The table below lists the minimum direct gaps of 16 crystals that contain antimony, calculated with AM05 in Quantum ESPRESSO. Prior to the calculations, each structure was relaxed with PBEsol. The column for mean atomic mass follows from each formula and is not an output of the calculations.

\begin{tabular}{lrr}
\hline
crystal & mean atomic mass (u) & minimum direct gap (eV) \\
\hline
SbF3 (Pnma) & 44.69 & 4.910 \\
SbO2 (C2/c) & 51.25 & 2.314 \\
Ta2NbSbO10 (Pm) & 52.61 & 2.280 \\
TaSbO5 (I4mm) & 54.67 & 1.999 \\
Li2BiSbO6 (R3) & 44.06 & 1.900 \\
NaLi5Sb2 (P3m1) & 37.65 & 1.359 \\
LiSb3O8 (P2\_1/c) & 41.68 & 1.138 \\
Mg3Sb2 (P-3m1) & 63.29 & 1.060 \\
AlSb (wurtzite) & 74.37 & 0.993 \\
MgSiSb2 (I-42d) & 73.98 & 0.960 \\
Al4Sb3As (P-4m2) & 68.52 & 0.883 \\
Al2GaSb3 (Imm2) & 81.49 & 0.872 \\
Al4InSb5 (R3m) & 83.15 & 0.859 \\
GaIn2Sb3N6 (Cm) & 62.39 & 0.840 \\
Ga3SbAsP (Cm) & 72.80 & 0.349 \\
GaAlSb2 (R3m) & 85.06 & 0.303 \\
\hline
\end{tabular}

Of all entries, SbF3 has the largest minimum direct gap at 4.910 eV, while GaAlSb2 has the smallest at 0.303 eV. As a general tendency, a larger minimum direct gap goes with a lower mean atomic mass in this table. Against the tendency, AlSb shows a larger minimum direct gap than GaIn2Sb3N6 (0.993 eV vs. 0.840 eV), while its mean atomic mass is higher (74.37 u vs. 62.39 u). For the 4 entries that contain gallium, the mean minimum direct gap comes to 0.591 eV. For the rest it is 1.721 eV.